Computed volume per atom and density for elemental crystals

Calculations with r2SCAN in the unnamed code provided the volume per atom and density of 10 elemental crystals, which are listed in the table below.

```
crystal        volume per atom (Å³)  density (g/cm³)
Ta (P6_322)                    22.9             13.1
Rh (Pm-3m)                     15.9             10.8
Ni (hcp)                       10.5              9.2
Sb (I4_1/amd)                  29.1              7.0
Zr (Pm-3n)                     23.2              6.5
Te (Pmc2_1)                    32.7              6.5
Te (P3_221)                    36.4              5.8
Br (hcp)                       27.5              4.8
Rb (Pnma)                      97.3              1.5
K (C2/c)                       78.1              0.8
```

Of all entries, Ta shows the highest density and K the lowest, with values of 13.1 g/cm³ and 0.8 g/cm³. For most pairs of crystals, the one with the larger volume per atom has the lower density. The trend does not hold for Ta and Ni. Although the volume per atom of Ta is larger, at 22.9 Å³ compared with 10.5 Å³, its density is higher: 13.1 g/cm³ against 9.2 g/cm³. Ta is denser than Ni even though each of its atoms occupies more volume. The reason is the higher mean atomic mass of Ta, 181 u, against 59 u for Ni. Likewise, Te (Pmc2_1) has a larger volume per atom than Br (32.7 Å³ versus 27.5 Å³), while its density is higher, at 6.5 g/cm³ against 4.8 g/cm³. Density equals mean atomic mass over volume per atom, so the heavier atoms of Te (Pmc2_1), 128 u on average against 80 u for Br, make it the denser crystal despite its larger volume per atom. Ta and Zr have nearly the same volume per atom, 22.9 Å³ and 23.2 Å³, but clearly different values of density, 13.1 g/cm³ and 6.5 g/cm³.